Crystals that contain chlorine, calculated density, minimum optical phonon frequency, maximum zone-centre phonon frequency without LO shift and mean nearest-neighbour distance

Below are density, minimum optical phonon frequency, maximum zone-centre phonon frequency without LO shift and mean nearest-neighbour distance of 18 crystals that contain chlorine, all computed with PET-OMat-S in UPET 0.3.1.

| crystal | structure | density (g/cm³) | min. optical phonon at Γ (cm⁻¹) | max. phonon at Γ, no LO shift (cm⁻¹) | mean nearest-neighbour distance (Å) |
|---|---|---|---|---|---|
| Ag3AuCl4 | I4/mmm | 6.2 | 26.30 | 174 | 2.737 |
| CuAgCl2 | P3m1 | 4.4 | 21.82 | 245 | 2.381 |
| Ti4HCl | P2/m | 4.4 | -378.25 | 858 | 2.270 |
| Mg3H2Cl4 | I4/mmm | 1.8 | 49.84 | 1612 | 2.147 |
| Cu2NCl | C2 | 4.9 | 81.13 | 532 | 2.050 |
| CuAuCl2 | P3m1 | 6.2 | -62.85 | 288 | 2.299 |
| CsCu2Cl3 | Cmcm | 3.6 | -59.42 | 279 | 2.529 |
| Hf2NCl | P-6m2 | 11.3 | 75.27 | 455 | 2.424 |
| CaMgAsCl | Pmm2 | 2.9 | 64.68 | 324 | 2.654 |
| Li5AuCl6 | R3 | 2.8 | -36.03 | 372 | 2.395 |
| MnTl2CoCl6 | P-3m1 | 4.6 | -27.11 | 260 | 2.631 |
| GaCuAsCl | I2_12_12_1 | 4.4 | 12.47 | 290 | 2.407 |
| Rb4AgCl5 | Immm | 3.1 | -78.42 | 166 | 3.127 |
| Mg3PCl3 | Pm-3m | 2.4 | 86.84 | 320 | 2.620 |
| Cs2Sn2Br3Cl3 | P4mm | 3.6 | -94.24 | 197 | 3.067 |
| VMoCl2F6 | Fm-3m | 3.9 | 73.47 | 480 | 2.208 |
| KTiAsCl2 | P-6m2 | 2.7 | 73.38 | 252 | 2.606 |
| Ba2CuI2Cl4 | I4/mmm | 3.9 | -27.72 | 300 | 2.687 |

Crystals with a larger mean nearest-neighbour distance mostly have a lower maximum zone-centre phonon frequency without LO shift. CaMgAsCl and CuAgCl2 break the pattern. The mean nearest-neighbour distance of CaMgAsCl is larger (2.654 Å against 2.381 Å), but its maximum zone-centre phonon frequency without LO shift is higher (324 cm⁻¹ against 245 cm⁻¹). In this table, a frequency below zero marks an imaginary mode and thus a structure that is not stable in this form. These calculations do not show whether all of these crystals can be made. Some exist only on paper.